### Crystals that contain scandium and their elastic constant C12 and longitudinal speed of sound

This update covers 7 crystals that contain scandium, with the elastic constant C12 and longitudinal speed of sound of each calculated with AM05 in VASP 6.6.1.

| crystal | structure | C12 (GPa) | longitudinal speed of sound (km/s) |
|---|---|---|---|
| ScN | rock salt | 105.47 | 9.9 |
| ScH2F | P4/mmm | 4.93 | 6.8 |
| ScGaCu2O4 | P-3m1 | 78.34 | 6.4 |
| ScRu | CsCl type | 106.07 | 5.5 |
| ScGa3 | Cu3Au type | 50.06 | 4.8 |
| ScPt3 | Cu3Au type | 173.50 | 4.7 |
| ScIn3 | Cu3Au type | 45.11 | 3.7 |

None of the other crystals reaches the elastic constant C12 of ScPt3, which is 173.50 GPa, and none goes below that of ScH2F, which is 4.93 GPa. Across these crystals, the longitudinal speed of sound does not follow the elastic constant C12 in any obvious direction. ScN and ScRu have almost the same elastic constant C12 (105.47 GPa and 106.07 GPa), but their longitudinal speed of sound differs clearly, 9.9 km/s against 5.5 km/s.